# Calculated distance to the site's neighbours, change in volume per atom and substitution energy for tellurium-doped crystals that contain arsenic

Here we have 10 tellurium-doped crystals that contain arsenic, and for each one the table lists the distance to the site's neighbours, change in volume per atom and substitution energy, which we calculated with PBE in VASP 6.6.1.

<table>
<tr><th>crystal</th><th>crystal structure</th><th>defect</th><th>mean distance to neighbours (Å)</th><th>change in volume (%)</th><th>substitution energy (eV)</th></tr>
<tr><td>Ca3Hg3As2P</td><td>P3</td><td>Te-doped, cell of 27 atoms</td><td>3.304</td><td>3.903</td><td>-0.34</td></tr>
<tr><td>Ga2InSb2As</td><td>P3m1</td><td>Te-doped, cell of 24 atoms</td><td>2.878</td><td>1.065</td><td>-0.30</td></tr>
<tr><td>GaIn2SbAs2</td><td>P3m1</td><td>Te-doped, cell of 24 atoms</td><td>2.938</td><td>3.221</td><td>0.09</td></tr>
<tr><td>InAs</td><td>zinc blende</td><td>Te-doped, cell of 32 atoms</td><td>2.938</td><td>2.608</td><td>0.29</td></tr>
<tr><td>NiAsSe</td><td>P2_13</td><td>Te-doped, cell of 24 atoms</td><td>2.564</td><td>1.706</td><td>0.43</td></tr>
<tr><td>Al5SbAs4</td><td>I-4</td><td>Te-doped, cell of 40 atoms</td><td>2.749</td><td>-0.107</td><td>0.49</td></tr>
<tr><td>AlGa2As2N</td><td>Imm2</td><td>Te-doped, cell of 30 atoms</td><td>2.655</td><td>2.292</td><td>0.73</td></tr>
<tr><td>Nb4AsP3</td><td>Pmm2</td><td>Te-doped, cell of 32 atoms</td><td>2.707</td><td>1.379</td><td>1.34</td></tr>
<tr><td>Al2AsP</td><td>P3m1</td><td>Te-doped, +1.2% biaxial strain in the (0001) plane, cell of 36 atoms</td><td>2.710</td><td>0.408</td><td>1.51</td></tr>
<tr><td>B2AsN</td><td>P-4m2</td><td>Te-doped, cell of 32 atoms</td><td>2.151</td><td>2.734</td><td>3.66</td></tr>
</table>

Among these crystals, Te-doped Ca3Hg3As2P has the largest distance to the site's neighbours, 3.304 Å, while Te-doped B2AsN has the smallest, 2.151 Å. If you sort by substitution energy, the distance to the site's neighbours mostly goes down, so a higher substitution energy tends to come with a smaller distance to the site's neighbours. Not every crystal fits, though. Te-doped Al2AsP has a substitution energy of 1.51 eV against 0.43 eV for Te-doped NiAsSe, but its distance to the site's neighbours, at 2.710 Å, is larger than the 2.564 Å of Te-doped NiAsSe. The defects are neutral, and their energies are for atoms exchanged with the pure elements.